The table lists the band gap and maximum zone-centre phonon frequency without LO shift of 18 crystals that contain tellurium, calculated with r2SCAN in the unnamed code.

```
crystal              band gap (eV)  max. phonon at Γ, no LO shift (cm⁻¹)
Sn3Te2Se (P-3m1)             0.000                                 141.0
HgCdTe2 (Pmc2_1)             0.333                                 147.3
PdTe2 (Pa-3)                 0.000                                 147.5
ThTe2 (Pnma)                 0.413                                 151.5
Cu2SnTe3 (Imm2)              0.000                                 184.7
NaInTe2 (I4/mcm)             1.016                                 191.2
NiTe (NiAs type)             0.000                                 192.1
CdAu2GeTe4 (I-42m)           0.000                                 208.4
NaSc2HgTe4 (P4/mmm)          0.000                                 215.3
Hg3TeSeS (Imm2)              0.000                                 216.4
CuGeAsTe (R3m)               0.000                                 246.4
MgZnCdTe3 (P3m1)             1.550                                 267.5
MgZn2Te3 (P6_3mc)            1.903                                 295.2
MgTe (NiAs type)             1.402                                 307.4
Mg5Te2S3 (R3m)               1.975                                 396.3
Th2TeN2 (I4/mmm)             2.035                                 537.4
Ni3TeO6 (R3)                 1.450                                 651.9
SrMoTeO6 (P312)              1.159                                 703.4
```

The band gap and the maximum zone-centre phonon frequency without LO shift tend to rise together: a larger band gap usually comes with a higher maximum zone-centre phonon frequency without LO shift. ThTe2 and Hg3TeSeS run counter to this tendency. The band gap of ThTe2 (0.413 eV) exceeds that of Hg3TeSeS (0.000 eV), whereas the maximum zone-centre phonon frequency without LO shift of ThTe2 (151.5 cm⁻¹) is lower than that of Hg3TeSeS (216.4 cm⁻¹). Averaged over the 4 crystals that contain magnesium, the band gap is 1.708 eV. For the rest it is 0.458 eV.